Calculated with PBEsol in VASP, the formation energy and mean nearest-neighbour distance of 14 crystals of space group C2/m are summarized in the following table.

| crystal | formation energy (eV/atom) | mean nearest-neighbour distance (Å) |
|---|---|---|
| In2Ag2Au3Bi3 | 0.0177 | 2.820 |
| WMo2 | −0.0067 | 2.716 |
| Na4AlAgSn2 | −0.1358 | 2.961 |
| Ge3Bi2Te3Se3 | −0.1508 | 2.826 |
| Cd2Au3 | −0.1552 | 2.879 |
| CdSn2PbS4 | −0.4861 | 2.757 |
| SrHfNi4Si4 | −0.6818 | 2.384 |
| Ta2Mo2CN3 | −0.7681 | 2.153 |
| MoPb2O5 | −1.7043 | 1.973 |
| Sr2PtTeO6 | −1.7526 | 2.059 |
| Fe2P2O7 | −1.8174 | 1.626 |
| ZrSiGe2O8 | −2.3934 | 1.849 |
| TiSi3O8 | −2.8475 | 1.790 |
| LaYSi2O7 | −3.3071 | 1.758 |

The formation energy ranges from −3.3071 eV/atom for LaYSi2O7 to 0.0177 eV/atom for In2Ag2Au3Bi3. With few exceptions, the mean nearest-neighbour distance is larger where the formation energy is higher. Exceptions do occur. WMo2 has a higher formation energy than Cd2Au3 (−0.0067 eV/atom against −0.1552 eV/atom), yet its mean nearest-neighbour distance is smaller (2.716 Å against 2.879 Å). The 6 crystals that contain oxygen have a mean formation energy of −2.3037 eV/atom, compared with −0.2959 eV/atom for the rest.